## Calculated maximum zone-centre phonon frequency without LO shift and transverse speed of sound of crystals that contain tungsten

This table contains 10 crystals that contain tungsten. Their maximum zone-centre phonon frequency without LO shift and transverse speed of sound were computed with PET-OMat-S in UPET.

```
crystal    structure  max. phonon at Γ, no LO shift (cm⁻¹)  transverse speed of sound (km/s)
TiV2W        Heusler                                 254.9                             1.879
Al6Pt6W           Cm                                 408.4                             2.190
Ti3Al2W3         R32                                 312.2                             2.607
NbW5            Cmmm                                 223.9                             2.630
TiWN          Pmn2_1                                 631.8                             3.370
Zr3WN4         Pm-3m                                 498.7                             3.433
WSiGe           Cmcm                                 359.8                             3.554
TaWMoP3         Amm2                                 423.0                             3.578
TaV2WC4         C2/m                                 692.0                             4.042
Zr2Nb2WC5       R-3m                                 640.1                             4.349
```

As a rule, crystals whose maximum zone-centre phonon frequency without LO shift is higher also have a higher transverse speed of sound. An exception is formed by Al6Pt6W and NbW5: Al6Pt6W has the higher maximum zone-centre phonon frequency without LO shift (408.4 cm⁻¹ against 223.9 cm⁻¹), yet its transverse speed of sound is lower (2.190 km/s against 2.630 km/s). Likewise, TiWN is found to have a higher maximum zone-centre phonon frequency without LO shift than WSiGe, 631.8 cm⁻¹ as opposed to 359.8 cm⁻¹, while its transverse speed of sound is nevertheless lower, with 3.370 km/s for TiWN and 3.554 km/s for WSiGe.